# Calculated mean nearest-neighbour distance and density of states near the Fermi level of films with (110) faces that contain gold

Table 1 gives calculated values of mean nearest-neighbour distance and density of states near the Fermi level for 8 films with (110) faces that contain gold. The calculations used r2SCAN and were run in VASP.

\begin{tabular}{lrrrr}
\hline
crystal & crystal structure & film & mean nearest-neighbour distance (Å) & DOS within 0.2 eV of the Fermi level (states/eV per atom) \\
\hline
ZrAu2(110) & I4/mmm & 10.0 Å & 2.88 & 0.4 \\
AuW(110) & CsCl type & 4.5 Å & 2.70 & 1.3 \\
Li2GaAu(110) & F-43m & 6.5 Å & 2.57 & 0.4 \\
TiAu4(110) & I4/m & 9.1 Å & 2.77 & 0.7 \\
Ag5Au4(110) & I4/mmm & 12.2 Å & 2.88 & 0.3 \\
ScInAu2(110) & Heusler & 9.5 Å & 2.89 & 0.6 \\
AuSn4(110) & Ccce & 8.6 Å & 2.81 & 0.4 \\
AuSn(110) & CsCl type & 7.4 Å & 2.99 & 0.5 \\
\hline
\end{tabular}

Knowing the mean nearest-neighbour distance of a crystal in this table says little about its density of states near the Fermi level. AuW(110) shows the highest density of states near the Fermi level in the table, with 1.3 states/eV per atom. Ag5Au4(110) lies at the other end, with 0.3 states/eV per atom.